**Calculated shear modulus, bulk modulus, formation energy and Debye temperature of crystals that contain selenium**

The following table gives the shear modulus, bulk modulus, formation energy and Debye temperature of 12 crystals that contain selenium. Every value in it was calculated with PET-OMAD-S in UPET.

\begin{tabular}{lrrrrr}
\hline
crystal & structure & shear modulus (GPa) & bulk modulus (GPa) & formation energy (eV/atom) & elastic Debye temperature (K) \\
\hline
GaCuSeS & P-4 & 31.2 & 74 & -0.5296 & 304.0 \\
Mg8TeSe4S3 & R-3m & 42.0 & 64 & -1.2538 & 403.0 \\
ZnBeTeSe & Ima2 & 32.5 & 60 & -0.5083 & 293.4 \\
Zn4Te2SeS & Amm2 & 26.5 & 57 & -0.5344 & 255.0 \\
ZnCdHgSe3 & Cm & 18.3 & 55 & -0.4710 & 189.3 \\
Cd3HgTeSe3 & P3m1 & 13.7 & 48 & -0.4337 & 159.5 \\
Mg2TeSe & I-42d & 10.4 & 38 & -1.0125 & 185.0 \\
RbLuSe2 & R-3m & 25.0 & 37 & -1.5581 & 219.0 \\
Au2HgSnSe3S & Cm & 11.1 & 34 & -0.1036 & 134.1 \\
Hg2GeSe4 & Aem2 & 14.2 & 33 & -0.1890 & 158.0 \\
WSnSe4 & Imma & 18.2 & 32 & -0.2993 & 184.8 \\
Ga4Te3Se3 & C2 & 17.7 & 25 & -0.3718 & 197.2 \\
\hline
\end{tabular}

The bulk modulus ranges from 25 GPa for Ga4Te3Se3 up to 74 GPa for GaCuSeS. Where the Debye temperature is higher, the bulk modulus is mostly higher as well.

Not every pair fits. For Ga4Te3Se3 and Cd3HgTeSe3 the Debye temperature is 197.2 K and 159.5 K, the bulk modulus 25 GPa and 48 GPa, so Ga4Te3Se3 has the lower bulk modulus in spite of its higher Debye temperature. The mean bulk modulus is 57 GPa for the 4 crystals that contain sulfur and 41 GPa for all others.